Listed are 7 crystals of space group C2/m with their lattice parameter a, effective electron mass and band gap, as calculated by HSE06+D3 in VASP. The column of mean atomic mass is derived from the chemical formula alone.

\begin{tabular}{lrrrr}
\hline
crystal & mean atomic mass (u) & a (Å) & electron mass (mₑ) & band gap (eV) \\
\hline
As2Se3 & 77 & 13.769 & 0.162 & 1.039 \\
InSbS & 90 & 12.498 & 0.207 & 1.533 \\
Al2Se5 & 64 & 13.096 & 0.284 & 2.175 \\
AsCl5 & 42 & 16.447 & 0.593 & 2.304 \\
AlSbI6 & 114 & 16.143 & 1.217 & 2.896 \\
H4C9N2O & 10 & 10.421 & 1.378 & 2.873 \\
AlSbBr6 & 79 & 15.036 & 2.301 & 3.714 \\
\hline
\end{tabular}

The band gap and the effective electron mass tend to rise together, with a larger band gap usually accompanied by a larger effective electron mass. An exception is seen for AlSbI6 and H4C9N2O: AlSbI6 has the larger band gap of the two (2.896 eV against 2.873 eV), yet its effective electron mass is smaller (1.217 mₑ against 1.378 mₑ).

The effective electron mass is largest for AlSbBr6, with 2.301 mₑ, and smallest for As2Se3, with 0.162 mₑ. A mean effective electron mass of 1.267 mₑ is obtained for the 3 crystals that contain aluminium, compared with 0.585 mₑ for the rest.